## The elastic constant C13, shear modulus and effective electron mass of crystals that contain yttrium

For 11 crystals that contain yttrium, the elastic constant C13, shear modulus and effective electron mass were calculated with PBE, using CP2K. The results are collected in the table that follows.

```
crystal	C13 (GPa)	shear modulus (GPa)	electron mass (mₑ)
Y2Te2Se (P-6m2)	10.8	13.35	0.9
LiYTe2 (R3m)	12.5	3.33	2.4
Y2Te2S (P-6m2)	12.8	15.93	0.8
Y2Te2O (P-6m2)	19.3	20.65	0.5
NaYS2 (R-3m)	22.0	30.73	0.6
YAlIn2N4 (P3m1)	88.7	44.46	0.1
YScN2 (P3m1)	92.6	49.07	0.7
YGaN2 (P3m1)	95.0	38.22	0.1
YGa2InN4 (P-42m)	111.7	49.59	0.2
YZnGaO4 (R3m)	117.6	57.12	0.3
YAlO3 (R3m)	136.2	76.83	0.4
```

The effective electron mass increases without interruption in the series Y2Te2O 0.5 mₑ, Y2Te2S 0.8 mₑ, Y2Te2Se 0.9 mₑ, in which one element descends through its group. Broadly speaking, effective electron mass and elastic constant C13 move in opposite directions in this table.

One departure from the rule concerns YAlO3 and YAlIn2N4. Although YAlO3 has the larger effective electron mass (0.4 mₑ, compared with 0.1 mₑ), its elastic constant C13 of 136.2 GPa is higher than the 88.7 GPa of YAlIn2N4. The 4 crystals that contain tellurium have a mean effective electron mass of 1.1 mₑ, the others one of 0.3 mₑ.